A table of elastic constant C11 and Young's modulus for crystals that contain platinum

This table lists the elastic constant C11 and Young's modulus of 15 crystals that contain platinum. The values were calculated with MACE-MPA-0 in MACE 0.3.16.

```
crystal                C11 (GPa)  Young's modulus (GPa)
Nb3Pt (Pm-3n)              351.3                  236.7
Zr2FePt3 (R-3m)            344.2                  225.4
Fe5Co4Pt (P4/mmm)          278.6                  215.9
Nb6AlPt (Pm-3)             307.1                  212.5
CoPt3Si4 (I4mm)            296.0                  195.7
GdPt3 (Cu3Au type)         250.6                  182.9
NbAl2Pt (I-4m2)            226.4                  156.9
Co4PtRu2Si2Ge2 (P3m1)      285.9                  130.5
Fe9Pd2Pt (P4/mmm)          168.5                  114.8
PtSe2 (Pa-3)               144.3                   85.4
In2Pt (antifluorite)       109.4                   74.1
Pt3RuSi3Ge (R3)            208.4                   68.9
MnPtBi (P4_2/mmc)          120.1                   67.7
Mg2Pt (antifluorite)       104.9                   62.0
NbPtSi (half-Heusler)      214.1                   55.1
```

- The highest elastic constant C11 in the table belongs to Nb3Pt (351.3 GPa). The lowest elastic constant C11 belongs to Mg2Pt (104.9 GPa).
- Most crystals with a higher Young's modulus also show a higher elastic constant C11. This does not have to hold for every pair.
- The trend does not hold for In2Pt and NbPtSi. In2Pt has a Young's modulus of 74.1 GPa, while NbPtSi has 55.1 GPa. However, In2Pt has an elastic constant C11 of 109.4 GPa, which is lower than the 214.1 GPa of NbPtSi.
- The 3 crystals that contain cobalt have a mean elastic constant C11 of 286.8 GPa. The other crystals have a mean elastic constant C11 of 212.4 GPa.